Films with (110) faces: surface energy and electron affinity

Each row gives one of 19 films with (110) faces, with the surface energy and electron affinity calculated with PBE in GPAW.

| crystal | crystal structure | film | surface energy (J/m²) | electron affinity (eV) |
|---|---|---|---|---|
| CrS2(110) | I-42d | 5.4 Å | 0.14 | 5.72 |
| ZnSiP2(110) | I-42d | 5.7 Å | 0.85 | 5.15 |
| Cs2SnI4Br2(110) | Imm2 | 20.6 Å | 0.04 | 5.12 |
| BSb(110) | zinc blende | 7.5 Å | 1.20 | 4.56 |
| ZnGeAs2(110) | I-42d | 8.1 Å | 0.57 | 4.51 |
| GaSb(110) | zinc blende | 6.6 Å | 0.48 | 4.47 |
| CdSe(110) | zinc blende | 10.9 Å | 0.28 | 4.47 |
| Cs2TlFeF6(110) | Fm-3m | 13.3 Å | 0.18 | 4.30 |
| GaAs(110) | zinc blende | 18.3 Å | 0.57 | 4.25 |
| AlSb(110) | zinc blende | 8.8 Å | 0.54 | 4.08 |
| PbTe(110) | rock salt | 9.3 Å | 0.21 | 3.85 |
| ZnCl2(110) | I-42d | 6.2 Å | 0.21 | 3.77 |
| Mg2ZnCdO4(110) | P4mm | 4.4 Å | 0.64 | 3.73 |
| PbS(110) | rock salt | 12.7 Å | 0.27 | 3.43 |
| Na2HgO2(110) | I4/mmm | 9.8 Å | 0.22 | 2.96 |
| Cs2KScCl6(110) | Fm-3m | 15.7 Å | 0.16 | 2.73 |
| Cs2ScInF6(110) | Fm-3m | 13.4 Å | 0.11 | 1.84 |
| K6BrCl5(110) | P2/m | 3.9 Å | 0.26 | 1.81 |
| BaSrO2(110) | P4/mmm | 8.2 Å | 0.36 | 1.20 |

CrS2(110) has the largest electron affinity in the table (5.72 eV). The smallest belongs to BaSrO2(110) (1.20 eV). The surface energy does not follow the electron affinity in any clear way here. Averaged over the 3 crystals that contain oxygen, the electron affinity is 2.63 eV, against 4.00 eV for the rest. A near match in electron affinity (5.15 eV for ZnSiP2(110), 5.12 eV for Cs2SnI4Br2(110)) comes with a clear gap in surface energy (0.85 J/m² against 0.04 J/m²).